The transverse speed of sound and Young's modulus of 15 crystals of space group P4/mmm that contain platinum were calculated with MACE-MPA-0 in MACE 0.3.16 and are tabulated below.

| crystal | transverse speed of sound (km/s) | Young's modulus (GPa) |
|---|---|---|
| FeCo2Pt | 2.79 | 244.6 |
| Al4CoPtRh2 | 2.88 | 195.6 |
| Al4CoNi2Pt | 2.91 | 179.8 |
| CuAgPt2 | 1.81 | 135.2 |
| Sc2PtIr | 2.04 | 129.6 |
| VNiPt | 1.39 | 61.3 |
| FePt2Mo | 2.82 | 314.1 |
| PtRuW6 | 1.46 | 113.1 |
| MnCo2Ni2Pt2Ru | 2.86 | 261.7 |
| CoPtSn4 | 1.80 | 81.4 |
| Nb2PtRu | 2.29 | 172.4 |
| Fe2Ni3Pt | 2.68 | 207.9 |
| InCuPt2 | 1.99 | 157.8 |
| CoPtW6 | 1.85 | 176.6 |
| Fe2Ni9Pt | 3.12 | 253.1 |

Crystals with a higher transverse speed of sound generally have a higher Young's modulus. The tendency does not hold for Al4CoNi2Pt and FeCo2Pt: the transverse speed of sound of Al4CoNi2Pt is higher (2.91 km/s against 2.79 km/s), while its Young's modulus is lower (179.8 GPa against 244.6 GPa).